The entries of the following table give the formation energy and mean nearest-neighbour distance of 17 crystals that contain indium, as computed with PBEsol in VASP.

```
crystal       structure  formation energy (eV/atom)  mean nearest-neighbour distance (Å)
In3BSb2As2         Amm2                      0.1646                               2.4569
Ca2InN             Cmcm                     -0.7764                               2.4975
InAg7Au2Sn2        Amm2                      0.0345                               2.8791
In8CoCuPd2       I4/mmm                     -0.2059                               2.6715
InBAsP             Ima2                      0.1350                               2.1941
Ga2In4As3N3          Cm                      0.0063                               2.2161
LiLa3In4           I4mm                     -0.4666                               3.1354
AlGa3InN5          P2/m                     -0.3018                               2.1146
GaInSbAs             Cm                     -0.1340                               2.5783
KInTeS             Pmm2                     -0.6664                               2.7127
Ga2In2SbAsP2       P3m1                     -0.1465                               2.4936
InSe             I4/mcm                     -0.4132                               2.8068
YZr2InN4           Cmmm                     -1.3186                               2.3018
InCuAg            P-6m2                      0.0626                               2.6489
GaInAgPt          F-43m                     -0.0653                               2.8207
GaInSb2           F-43m                     -0.0748                               2.7046
Al2InBi3          I-4m2                      0.0978                               2.7814
```

Among all entries, the largest mean nearest-neighbour distance is found for LiLa3In4 and the smallest mean nearest-neighbour distance for AlGa3InN5, with values of 3.1354 Å and 2.1146 Å respectively. Within this set, the mean nearest-neighbour distance of a crystal gives little indication of its formation energy.